# Calculated lattice parameters a for crystals of space group P6_3/mmc that contain carbon

For 6 crystals of space group P6_3/mmc that contain carbon I computed the lattice parameters a with rev-vdW-DF2 in Quantum ESPRESSO 7.5, and the results are collected in the table below. The mean atomic mass given in the table is derived from the formula alone.

| crystal | a (Å) | mean atomic mass (u) |
|---|---|---|
| TaC | 3.70 | 96 |
| SnC | 3.59 | 65 |
| Se2C | 3.04 | 57 |
| GeC | 3.23 | 42 |
| SiC | 3.10 | 20 |
| C | 2.47 | 12 |

Crystals with a larger lattice parameter a tend to have a higher mean atomic mass as well, though the trend is not strict. One pair that goes against the trend is GeC and Se2C. The lattice parameter a is 3.23 Å for GeC and 3.04 Å for Se2C, while the mean atomic mass is 42 u and 57 u, so the mean atomic mass of GeC is lower despite its larger lattice parameter a. In the sequence SiC 3.10 Å, GeC 3.23 Å, SnC 3.59 Å, each step down the group gives a larger value of the lattice parameter a.